# Films with (110) faces and their electron affinity and band gap

Calculations with r2SCAN+rVV10 in VASP gave the electron affinity and band gap of 10 films with (110) faces. The table shows the results. The geometries come from an earlier relaxation with r2SCAN.

| crystal | crystal structure | film | electron affinity (eV) | band gap (eV) |
|---|---|---|---|---|
| Mg2SeS(110) | P4/mmm | 13.3 Å | 2.800 | 2.89 |
| AlN(110) | zinc blende | 4.6 Å | 3.316 | 2.03 |
| SiGe(110) | zinc blende | 9.8 Å, H-capped | 3.370 | 1.29 |
| PbSe(110) | rock salt | 13.2 Å | 3.635 | 1.18 |
| PbTe(110) | rock salt | 9.1 Å | 3.778 | 1.17 |
| BN(110) | zinc blende | 11.5 Å | 3.870 | 3.06 |
| CdSe(110) | zinc blende | 10.8 Å | 4.354 | 1.60 |
| BeSnAs2(110) | I-42d | 7.9 Å | 4.523 | 0.69 |
| HgSe(110) | zinc blende | 8.7 Å | 4.737 | 0.81 |
| BP(110) | zinc blende | 19.2 Å | 5.098 | 0.60 |

Crystals with a larger electron affinity mostly have a smaller band gap. An exception is BN(110). Its electron affinity of 3.870 eV is larger than the 3.370 eV of SiGe(110). Its band gap of 3.06 eV is larger than the 1.29 eV of SiGe(110).

CdSe(110) and PbSe(110) are another exception. CdSe(110) has the larger electron affinity, with 4.354 eV against 3.635 eV. Yet its band gap is larger than that of PbSe(110), with 1.60 eV against 1.18 eV. The electron affinity ranges from 2.800 eV for Mg2SeS(110) to 5.098 eV for BP(110).